**Table of density of states near the Fermi level, density and volume per atom for crystals that contain carbon**

I ran PBEsol calculations in the unnamed code on 13 crystals that contain carbon to get their density of states near the Fermi level, density and volume per atom. The table gives the results.

| crystal | structure | DOS within 0.2 eV of the Fermi level (states/eV per atom) | density (g/cm³) | volume per atom (Å³) |
|---|---|---|---|---|
| ZrSi2SnC2 | Imm2 | 0.46 | 5.20 | 15.437 |
| MgTi6AlC2 | P4/mmm | 0.57 | 4.13 | 14.578 |
| SnC | rock salt | 0.42 | 8.14 | 13.336 |
| Ti2SiC | R-3m | 0.47 | 4.43 | 12.734 |
| Nb4C3 | R-3m | 0.39 | 7.90 | 12.235 |
| CrAlMoC | P6_3mc | 0.67 | 6.49 | 11.957 |
| V2AlC | P6_3/mmc | 0.55 | 5.00 | 11.689 |
| ZrNb2C3 | P-3m1 | 0.31 | 7.51 | 11.530 |
| HfTa3C4 | Pm-3m | 0.28 | 14.26 | 11.198 |
| HfTa4C5 | C2/m | 0.28 | 14.32 | 11.158 |
| HfTi2CN2 | Imm2 | 0.36 | 8.45 | 10.297 |
| Ti2BC | P2_1/m | 0.41 | 4.78 | 10.294 |
| TiWCN | R3m | 0.33 | 10.84 | 9.873 |

Averaged over the 3 crystals that contain aluminium, the density of states near the Fermi level is 0.60 states/eV per atom. For the rest it is 0.37 states/eV per atom. Where the density is higher, the density of states near the Fermi level tends to be lower, with some exceptions. An exception I find is CrAlMoC, whose density (6.49 g/cm³) is higher than that of Ti2SiC (4.43 g/cm³) while its density of states near the Fermi level (0.67 states/eV per atom) is higher than that of Ti2SiC (0.47 states/eV per atom).